Each row gives one of 10 crystals of space group R3m, with the mean nearest-neighbour distance and maximum zone-centre phonon frequency without LO shift calculated with PET-MAD-S 1.6+D3(BJ) in UPET.

| crystal | mean nearest-neighbour distance (Å) | max. phonon at Γ, no LO shift (cm⁻¹) |
|---|---|---|
| Zn3Be2SeS4 | 2.20 | 653.5 |
| Y2ScInN4 | 2.34 | 621.1 |
| ZnSnO3 | 2.03 | 600.1 |
| MoTeS | 2.52 | 389.8 |
| GaS | 2.33 | 364.7 |
| SnPbBiP | 2.67 | 351.1 |
| GaTlGe2Te2 | 2.60 | 275.5 |
| Sb2Te2S | 2.89 | 234.2 |
| InTe | 2.82 | 207.4 |
| BiAsTe2Se | 2.91 | 203.1 |

- In most cases, a crystal with a larger mean nearest-neighbour distance has a lower maximum zone-centre phonon frequency without LO shift.
- Compared with ZnSnO3, Zn3Be2SeS4 has the larger mean nearest-neighbour distance (2.20 Å against 2.03 Å) and still the higher maximum zone-centre phonon frequency without LO shift (653.5 cm⁻¹ against 600.1 cm⁻¹).
- For Y2ScInN4 and GaS, the mean nearest-neighbour distance is close, at 2.34 Å and 2.33 Å. The maximum zone-centre phonon frequency without LO shift, at 621.1 cm⁻¹ and 364.7 cm⁻¹, is not.
- Of the crystals listed, BiAsTe2Se has the largest mean nearest-neighbour distance, at 2.91 Å, and ZnSnO3 the smallest, at 2.03 Å.